Calculated elastic constant C11, Poisson's ratio and birefringence for crystals of space group R-3m

Below you'll find elastic constant C11, Poisson's ratio and birefringence for 6 crystals of space group R-3m. These are calculated values (PBEsol, run in VASP 6.6.1).

```
crystal  C11 (GPa)  Poisson's ratio  birefringence, extraordinary less ordinary index
LiYS2       119.98            0.242                                             -0.22
NaYS2       111.26            0.232                                             -0.31
KYS2         96.52            0.236                                             -0.30
RbYS2        90.15            0.244                                             -0.25
CsLaSe2      62.11            0.268                                             -0.23
KICl2        18.08            0.357                                              0.53
```

Going up in birefringence, the Poisson's ratio mostly goes up as well: a higher birefringence tends to come with a higher Poisson's ratio. One exception is LiYS2 compared with RbYS2: the birefringence of LiYS2 is higher (-0.22 against -0.25), but its Poisson's ratio is lower, at 0.242 against 0.244. Look at LiYS2 -0.22, NaYS2 -0.31, KYS2 -0.30, RbYS2 -0.25: one element changes down a group, but there is no steady rise or fall in the birefringence.